**Computed elastic constant C33, density, formation energy and minimum optical phonon frequency across crystals that contain zinc**

Listed here are 10 crystals that contain zinc with their elastic constant C33, density, formation energy and minimum optical phonon frequency, each obtained from a SevenNet-0+D3(BJ) calculation in SevenNet 0.13.0.

```
crystal            C33 (GPa)  density (g/cm³)  formation energy (eV/atom)  min. optical phonon at Γ (cm⁻¹)
Mg2ZnCdS4 (P3m1)       96.41              3.3                      -1.121                            39.06
Mg2Zn3Cd2S7 (R3m)     111.81              3.8                      -0.974                            28.41
MgZnF4 (P-42_1m)      171.98              4.0                      -2.912                            71.10
CaZnCdTe3 (P3m1)       56.98              4.8                      -0.657                            18.98
Zn2Cd2SeS3 (R3m)      111.27              4.8                      -0.701                            18.92
Mg2Zn5Te6S (R3m)       76.07              4.9                      -0.542                            18.51
SrZnNF (P4/nmm)       139.18              5.5                      -1.644                            53.20
ZnSnO2 (I4mm)         151.88              5.6                      -1.294                           124.69
ZnBeCdTe3 (P3m1)       81.21              5.7                      -0.310                            26.47
Zn2HgO3 (R3)          190.97              7.6                      -1.028                            38.93
```

Looking across the table, formation energy tends to fall as elastic constant C33 rises, although the trend is not strict. The trend does not hold for Zn2HgO3 and SrZnNF. Although Zn2HgO3 has the higher elastic constant C33 (190.97 GPa against 139.18 GPa), its formation energy is higher: -1.028 eV/atom against -1.644 eV/atom. These calculations leave open whether all the crystals can be made, and some are known only on paper.